## The ionisation energy, band gap and electron affinity of films with (100) faces

For 8 films with (100) faces, the table shows the ionisation energy, band gap and electron affinity. These were obtained from r2SCAN calculations in VASP 6.6.1. The structures used here come from an earlier relaxation with PBE.

```
crystal        crystal structure    film  ionisation energy (eV)  band gap (eV)  electron affinity (eV)
SiGeO4(100)              P-42_1m   6.5 Å                    8.93           3.52                     5.4
YNbO4(100)                  P2_1   5.2 Å                    7.13           3.17                     4.0
AuPS4(100)                   I-4   6.6 Å                    6.47           1.26                     5.2
Ta2O5(100)                  Pmmn   9.7 Å                    6.44           2.70                     3.7
ZnSnO3(100)                 C2/m  12.6 Å                    6.43           1.14                     5.3
Al4GaP5(100)               I-4m2   5.8 Å                    5.78           0.69                     5.1
AlIn2As3(100)              I-4m2   8.5 Å                    5.26           1.33                     3.9
In5Sb4As(100)              I-4m2   7.0 Å                    4.82           0.50                     4.3
```

Of all crystals in the table, SiGeO4(100) has the highest ionisation energy, at 8.93 eV. The lowest ionisation energy belongs to In5Sb4As(100), at 4.82 eV. The band gap and the ionisation energy tend to rise together. Where the band gap is larger, the ionisation energy is mostly higher too. AlIn2As3(100) does not fit the pattern when set beside ZnSnO3(100). Its band gap is larger (1.33 eV against 1.14 eV). Its ionisation energy is lower (5.26 eV against 6.43 eV). The 4 crystals that contain oxygen have a mean ionisation energy of 7.23 eV. For the others, the mean is 5.58 eV.